This table covers 13 films with (001) faces that contain oxygen. For each, the electron affinity and minimum direct gap were computed with LDA. CP2K was used. Before these calculations, the structures had been relaxed with PBEsol.

```
crystal          crystal structure    film  electron affinity (eV)  minimum direct gap (eV)
CaMgO4(001)                 P2_1/c   5.2 Å                    1.77                      3.2
Sc2SnO5(001)                  Cmcm  10.4 Å                    2.47                      3.4
ZrO2(001)                 P4_2/mnm   8.1 Å                    2.54                      3.0
Mg2ZnO3(001)                I4/mmm  19.0 Å                    2.56                      3.2
PbSO3(001)                    Pnma  13.5 Å                    2.99                      3.4
ZrSO(001)                    P2_13   5.7 Å                    3.54                      2.4
NaScSi2O6(001)                C2/c  10.3 Å                    3.78                      2.1
SiGeN2O(001)                  P2_1   9.6 Å                    4.09                      3.0
PbGeO3(001)                   C2/m  13.4 Å                    4.48                      1.3
Al2Ga2SiO8(001)               C2/m  22.3 Å                    5.28                      1.7
TiGe2O6(001)                    C2   5.8 Å                    5.30                      2.3
BiVO4(001)                  I4_1/a  11.6 Å                    5.43                      2.1
SiGeO4(001)                   P2_1  14.0 Å                    5.63                      2.6
```

On the whole, the minimum direct gap is smaller in crystals whose electron affinity is larger. The trend is not without exceptions. Against this tendency, the minimum direct gap of SiGeO4(001) (2.6 eV) is larger than that of PbGeO3(001) (1.3 eV), although SiGeO4(001) has a larger electron affinity (5.63 eV against 4.48 eV). PbSO3(001) and CaMgO4(001) also go against the tendency. PbSO3(001) has the larger electron affinity (2.99 eV against 1.77 eV). Yet its minimum direct gap is larger than that of CaMgO4(001): 3.4 eV against 3.2 eV.